### Elastic constant C11, elastic constant C33 and density calculated for crystals that contain lead

Using the unnamed code with PBEsol, we computed the elastic constant C11, elastic constant C33 and density of 13 crystals that contain lead. The results are listed in the table.

```
crystal             C11 (GPa)  C33 (GPa)  density (g/cm³)
MoPb2 (P6_222)          151.9      217.0             13.1
ZnNiPb2 (P-3m1)          98.8      121.9             10.8
BaHf2PbO6 (P4/mmm)      340.0      345.2              9.3
BePbN2 (I-42d)          216.2      207.2              8.6
ZrTiPb2O6 (P4/mmm)      298.3      315.6              8.2
SnPb6Se7 (R-3m)          92.6       77.5              8.1
GePb4 (R-3m)             48.0       50.2              8.0
Ba2RuPbO6 (P4/mmm)      224.6      215.2              7.8
MgPbO3 (R3c)            234.9      185.3              7.7
Pb4TeSe2S (P3m1)         46.5       52.0              6.6
Pb5Br8Cl2 (P4/n)         62.5       36.5              6.6
Li2HgPbTe4 (I-42m)       36.7       28.8              5.9
ZnPbP2 (I-42d)           92.9       96.1              5.9
```

- I found that a higher elastic constant C11 usually went together with a higher elastic constant C33.
- The trend was broken by MgPbO3 and MoPb2: although the elastic constant C11 of MgPbO3 (234.9 GPa) was higher than that of MoPb2 (151.9 GPa), its elastic constant C33 (185.3 GPa) was lower than that of MoPb2 (217.0 GPa).
- A second departure from the tendency appeared for Pb5Br8Cl2 against Pb4TeSe2S. The higher elastic constant C11 belonged to Pb5Br8Cl2 (62.5 GPa, compared with 46.5 GPa for Pb4TeSe2S), but the elastic constant C33 we calculated for Pb5Br8Cl2 (36.5 GPa) is lower than that for Pb4TeSe2S (52.0 GPa).
- At the top end, the elastic constant C33 of BaHf2PbO6 was 345.2 GPa. At the bottom end was Li2HgPbTe4, with an elastic constant C33 of 28.8 GPa.